Calculated elastic constant C11, elastic constant C13 and mean nearest-neighbour distance of crystals that contain zinc

For 21 crystals that contain zinc, the table gives the elastic constant C11, elastic constant C13 and mean nearest-neighbour distance as we calculate them with SevenNet-0, using SevenNet 0.13.0.

```
crystal             C11 (GPa)  C13 (GPa)  mean nearest-neighbour distance (Å)
Zn5HgO6 (P3m1)         156.63         93                               2.0206
ZnCo2Si (P4/mmm)       310.61        210                               2.4094
ZnAl3FeNi3 (P4mm)      212.62        156                               2.4742
Zn3TeS2 (R3)            82.80         39                               2.4238
Zn6TeSe5 (P3m1)         81.44         35                               2.5007
Zn2InAgS4 (I-42m)       74.88         52                               2.4175
ZnPbSe2 (R-3m)          57.91         44                               2.8215
Mg2Zn3Cd3O8 (P3m1)     144.08         84                               2.0323
ZnAg2GeS4 (I-42m)       63.66         46                               2.3569
HfZn4SiO8 (I-4)        133.22        100                               1.8510
ZnCd2HgSe4 (P3m1)       62.96         32                               2.6190
Zn3SnO4 (P3m1)         128.20         58                               2.0291
Zn2Cd2SeS3 (R3m)        87.45         39                               2.4594
ZnSiN2 (P-6m2)         209.63        185                               1.9676
MnZnAl9W (P-6m2)       135.51         72                               2.6209
HfZn3Ga3 (R-3m)        132.22         48                               2.8032
ZnCdSn2O6 (R3)         239.28         85                               2.0875
ZnCrInFe (P4mm)         84.50         71                               2.5413
ZnGeAs2 (I-42d)         74.20         49                               2.4811
ZnCrFeHg (P4mm)        145.19        102                               2.5765
Zn3Cd3Se2S4 (P3m1)      80.75         38                               2.4588
```

Of all entries, ZnCo2Si shows the highest elastic constant C11 (310.61 GPa) and ZnPbSe2 the lowest elastic constant C11 (57.91 GPa). Crystals with a higher elastic constant C13 mostly have a higher elastic constant C11 as well. Zn2InAgS4 and Zn2Cd2SeS3 go against this tendency: Zn2InAgS4 has the higher elastic constant C13 (52 GPa against 39 GPa), yet its elastic constant C11 is lower, 74.88 GPa against 87.45 GPa.